The table lists longitudinal speed of sound, Poisson's ratio and transverse speed of sound for 12 crystals that contain mercury, calculated with r2SCAN+D3(BJ) in GPAW.

```
crystal       structure  longitudinal speed of sound (km/s)  Poisson's ratio  transverse speed of sound (km/s)
LiMg2Hg         Heusler                                4.14           0.2231                             2.471
LiHg          CsCl type                                2.60           0.2824                             1.430
Zn3HgSe2S2         P3m1                                4.22           0.3315                             2.119
HgTe          rock salt                                2.93           0.3402                             1.441
ZnHgSe2          P6_3mc                                3.49           0.3508                             1.673
ZnHgS2           P6_3mc                                3.99           0.3529                             1.902
HgTe        zinc blende                                2.78           0.3548                             1.321
HgCdTe2            P3m1                                2.97           0.3560                             1.407
Mg3HgSe2S2         P3m1                                4.36           0.3624                             2.025
ZnHg2Te2S          P3m1                                3.00           0.3807                             1.317
HgCdSe2           P-4m2                                3.24           0.3834                             1.410
HgSe        zinc blende                                2.94           0.3900                             1.251
```

Of all entries, LiMg2Hg shows the lowest Poisson's ratio, 0.2231, and HgSe the highest Poisson's ratio, 0.3900. Crystals with a higher transverse speed of sound tend to have a lower Poisson's ratio. Compare Mg3HgSe2S2 with LiHg: the transverse speed of sound of Mg3HgSe2S2 is higher at 2.025 km/s (against 1.430 km/s), but its Poisson's ratio of 0.3624 is higher than the 0.2824 of LiHg. The transverse speed of sound hardly separates LiHg (1.430 km/s) from HgCdTe2 (1.407 km/s), yet the Poisson's ratio does: 0.2824 for the first, 0.3560 for the second.